The table lists the bulk modulus, maximum zone-centre phonon frequency without LO shift and Poisson's ratio of 6 crystals of space group Cmme, all calculated with PBEsol in VASP 6.6.1.

```
crystal  bulk modulus (GPa)  max. phonon at Γ, no LO shift (cm⁻¹)  Poisson's ratio
WMoSi4                226.6                                   443           0.1652
CuAuO                 121.5                                   673           0.4850
LiAuO                  69.2                                   722           0.4276
NaAuO                  47.5                                   639           0.4351
Al2CoCu               159.6                                   524           0.2564
NbMo                  229.0                                   253           0.3291
```

The calculated bulk modulus was highest for NbMo (229.0 GPa) and lowest for NaAuO (47.5 GPa). In most cases, a higher bulk modulus went with a lower maximum zone-centre phonon frequency without LO shift.

One counterexample was CuAuO, whose bulk modulus of 121.5 GPa was higher than that of NaAuO, at 47.5 GPa. Its maximum zone-centre phonon frequency without LO shift, 673 cm⁻¹, was nevertheless higher than the 639 cm⁻¹ found for NaAuO. Averaged over the 3 crystals that contain oxygen, the bulk modulus was 79.4 GPa. For the rest it was 205.1 GPa.